## Crystals of space group Cm: minimum direct gap and effective hole mass

The minimum direct gap and effective hole mass of 9 crystals of space group Cm were computed with r2SCAN+rVV10 in VASP. The table collects the results. Before these calculations, the structures were relaxed with PBEsol.

| crystal | minimum direct gap (eV) | hole mass (mₑ) |
|---|---|---|
| Zn5PbSe4S2 | 2.0 | 0.595 |
| YSc3B2N6 | 2.6 | 1.496 |
| Mg5PbSe4S2 | 2.2 | 0.776 |
| Si3Ge4Sn3 | 0.5 | 0.078 |
| YAl2GaN4 | 3.2 | 1.659 |
| Zn2GeO3 | 2.0 | 1.669 |
| Ge3TeSeS | 0.4 | 0.058 |
| Sc2GaInS6 | 2.1 | 0.737 |
| AlGaInN3 | 1.7 | 0.492 |

The minimum direct gap is largest for YAl2GaN4 and smallest for Ge3TeSeS. In general, a larger minimum direct gap goes with a larger effective hole mass, with some exceptions. An exception is Mg5PbSe4S2. Its minimum direct gap is larger than that of Zn2GeO3 (2.2 eV against 2.0 eV), but its effective hole mass is smaller: 0.776 mₑ against 1.669 mₑ. Crystals that contain germanium (3 of them) have a mean minimum direct gap of 1.0 eV, compared with 2.3 eV for the others.